# Electron affinity, ionisation energy and band gap of films with (110) faces

The table below lists the electron affinity, ionisation energy and band gap of 18 films with (110) faces, which I calculated with HSE06@PBE in GPAW. I did not relax the structures in this step. They had been relaxed with r2SCAN beforehand.

| crystal | crystal structure | film | electron affinity (eV) | ionisation energy (eV) | band gap (eV) |
|---|---|---|---|---|---|
| SnO2(110) | rutile | 6.8 Å | 6.39 | 9.1 | 2.720 |
| SnSeS(110) | Imma | 10.6 Å | 5.02 | 6.4 | 1.363 |
| AlAs(110) | zinc blende | 6.1 Å | 4.78 | 5.8 | 0.982 |
| ZnO(110) | zinc blende | 9.7 Å | 4.62 | 7.4 | 2.782 |
| BAs(110) | zinc blende | 22.0 Å | 4.37 | 5.4 | 1.040 |
| SiO2(110) | C222_1 | 13.1 Å | 4.18 | 8.2 | 3.990 |
| GaP(110) | zinc blende | 9.7 Å | 4.11 | 5.8 | 1.650 |
| CdSe(110) | zinc blende | 6.6 Å | 3.96 | 6.2 | 2.229 |
| GeSnSe2(110) | Cmc2_1 | 8.3 Å | 3.63 | 4.9 | 1.238 |
| TlI(110) | CsCl type | 8.9 Å | 3.61 | 5.9 | 2.313 |
| Cs2NaInCl6(110) | Fm-3m | 11.1 Å | 3.51 | 7.8 | 4.337 |
| Cs2SnCl6(110) | Fm-3m | 3.7 Å | 3.47 | 8.0 | 4.519 |
| Nb2O5(110) | C2/m | 7.3 Å | 3.36 | 7.9 | 4.593 |
| BeS(110) | zinc blende | 10.3 Å | 3.17 | 7.1 | 3.947 |
| Na2Se(110) | antifluorite | 9.7 Å | 2.35 | 5.3 | 2.905 |
| LiCl(110) | rock salt | 19.7 Å | 1.31 | 7.7 | 6.398 |
| KCl(110) | rock salt | 13.3 Å | 1.17 | 6.8 | 5.637 |
| LiF(110) | rock salt | 10.1 Å | 0.91 | 9.0 | 8.041 |

Ionisation energy and band gap broadly move together. Most crystals with a higher ionisation energy also have a larger band gap. Not every crystal fits. Compared with KCl(110), SnO2(110) has a higher ionisation energy (9.1 eV versus 6.8 eV) but a smaller band gap (2.720 eV versus 5.637 eV). SnSeS(110) and Na2Se(110) do not follow the tendency either. With 6.4 eV against 5.3 eV, SnSeS(110) has the higher ionisation energy, but its band gap is smaller, at 1.363 eV compared with 2.905 eV for Na2Se(110). I find the highest ionisation energy for SnO2(110), 9.1 eV, and the lowest ionisation energy for GeSnSe2(110), 4.9 eV. Crystals that contain selenium (4 of them) average 5.7 eV in ionisation energy, while the remaining ones average 7.3 eV. I compared SnO2(110) and LiF(110): the ionisation energy is 9.1 eV for SnO2(110) and 9.0 eV for LiF(110), nearly equal, while the band gap is 2.720 eV for SnO2(110) and 8.041 eV for LiF(110).